Calculations with PBEsol in VASP give the density, density of states near the Fermi level and mean nearest-neighbour distance of 9 crystals that contain platinum, collected in the table below. The column for mean atomic mass is the exception here: it is read off the formula, not computed.

```
crystal               mean atomic mass (u)  density (g/cm³)  DOS within 0.2 eV of the Fermi level (states/eV per atom)  mean nearest-neighbour distance (Å)
Ti2Ni3PtSi2 (Pm)                      65.4              8.5                                                       0.46                               2.4241
NiPd2PtSi2 (P3m1)                     87.1             10.3                                                       0.35                               2.3896
Ga2Pt (antifluorite)                 111.5             10.7                                                       0.39                               2.5635
Al4CuPt3 (R3)                         94.6             11.1                                                       0.24                               2.5539
TiPt (R-3m)                          121.5             13.2                                                       1.34                               2.7417
InPt2P (Pmn2_1)                      134.0             13.2                                                       0.31                               2.4602
NiPtMo2 (Pmmm)                       111.4             13.3                                                       0.81                               2.5651
In2Cd3Pt3 (Pmm2)                     144.0             13.3                                                       0.33                               2.8510
LaPt5 (P6/mmm)                       185.7             16.9                                                       0.72                               2.7519
```

By and large, the larger the mean nearest-neighbour distance, the higher the density. Not every pair fits. With a mean nearest-neighbour distance of 2.5635 Å, Ga2Pt is ahead of InPt2P at 2.4602 Å, but its density of 10.7 g/cm³ is lower than the 13.2 g/cm³ of InPt2P. In2Cd3Pt3 tops the list for mean nearest-neighbour distance with 2.8510 Å, while NiPd2PtSi2 comes last with 2.3896 Å. With a mean nearest-neighbour distance of 2.7417 Å against 2.7519 Å, TiPt and LaPt5 are close in that respect. Their densities are not, at 13.2 g/cm³ and 16.9 g/cm³.